For 13 crystals of space group Fmm2, the mean nearest-neighbour distance, density and formation energy were calculated with SevenNet-l3i5, using SevenNet 0.13.0, and are collected in the following table. The mean atomic mass in the table was not calculated but follows from the formula of each crystal.

```json
[
  {"crystal": "Ag3W4", "mean nearest-neighbour distance (Å)": 2.73, "mean atomic mass (u)": 151.28, "density (g/cm³)": 14.947, "formation energy (eV/atom)": 0.4065},
  {"crystal": "Fe2Sn3Pb", "mean nearest-neighbour distance (Å)": 2.79, "mean atomic mass (u)": 112.50, "density (g/cm³)": 9.278, "formation energy (eV/atom)": 0.1185},
  {"crystal": "Fe4Co6NiPt", "mean nearest-neighbour distance (Å)": 2.45, "mean atomic mass (u)": 69.23, "density (g/cm³)": 10.046, "formation energy (eV/atom)": -0.0892},
  {"crystal": "ZnAu2GeSe2S2", "mean nearest-neighbour distance (Å)": 2.41, "mean atomic mass (u)": 94.25, "density (g/cm³)": 6.551, "formation energy (eV/atom)": -0.1763},
  {"crystal": "Al3CoCu2", "mean nearest-neighbour distance (Å)": 2.43, "mean atomic mass (u)": 44.50, "density (g/cm³)": 5.500, "formation energy (eV/atom)": -0.1804},
  {"crystal": "Ga3InSb2P2", "mean nearest-neighbour distance (Å)": 2.51, "mean atomic mass (u)": 78.68, "density (g/cm³)": 4.945, "formation energy (eV/atom)": -0.2162},
  {"crystal": "Ni8BiSbAs6", "mean nearest-neighbour distance (Å)": 2.45, "mean atomic mass (u)": 78.11, "density (g/cm³)": 8.329, "formation energy (eV/atom)": -0.2369},
  {"crystal": "ZnAg2GeSe2S2", "mean nearest-neighbour distance (Å)": 2.40, "mean atomic mass (u)": 71.98, "density (g/cm³)": 5.005, "formation energy (eV/atom)": -0.3339},
  {"crystal": "ZnCu2GeSe2S2", "mean nearest-neighbour distance (Å)": 2.34, "mean atomic mass (u)": 60.90, "density (g/cm³)": 4.875, "formation energy (eV/atom)": -0.4027},
  {"crystal": "Ti2TaNbAl8Ni4", "mean nearest-neighbour distance (Å)": 2.55, "mean atomic mass (u)": 51.26, "density (g/cm³)": 5.937, "formation energy (eV/atom)": -0.4107},
  {"crystal": "ZrSn3O8", "mean nearest-neighbour distance (Å)": 1.95, "mean atomic mass (u)": 47.95, "density (g/cm³)": 2.552, "formation energy (eV/atom)": -1.7216},
  {"crystal": "Si3SnO8", "mean nearest-neighbour distance (Å)": 1.64, "mean atomic mass (u)": 27.58, "density (g/cm³)": 2.255, "formation energy (eV/atom)": -2.3769},
  {"crystal": "HfSi3O8", "mean nearest-neighbour distance (Å)": 1.65, "mean atomic mass (u)": 32.56, "density (g/cm³)": 2.611, "formation energy (eV/atom)": -2.9106}
]
```

The formation energy ranges from −2.9106 eV/atom for HfSi3O8 to 0.4065 eV/atom for Ag3W4. Where the formation energy is higher, the density is mostly higher too. This does not hold for Ga3InSb2P2 and Ti2TaNbAl8Ni4. The formation energy of Ga3InSb2P2 is higher (−0.2162 eV/atom against −0.4107 eV/atom), but its density is lower, at 4.945 g/cm³ against 5.937 g/cm³. The mean formation energy is −2.3364 eV/atom among the 3 crystals that contain oxygen and −0.1521 eV/atom among the others. When one element is exchanged for heavier members of the same group, as in ZnCu2GeSe2S2 −0.4027 eV/atom, ZnAg2GeSe2S2 −0.3339 eV/atom, ZnAu2GeSe2S2 −0.1763 eV/atom, the formation energy rises at each step.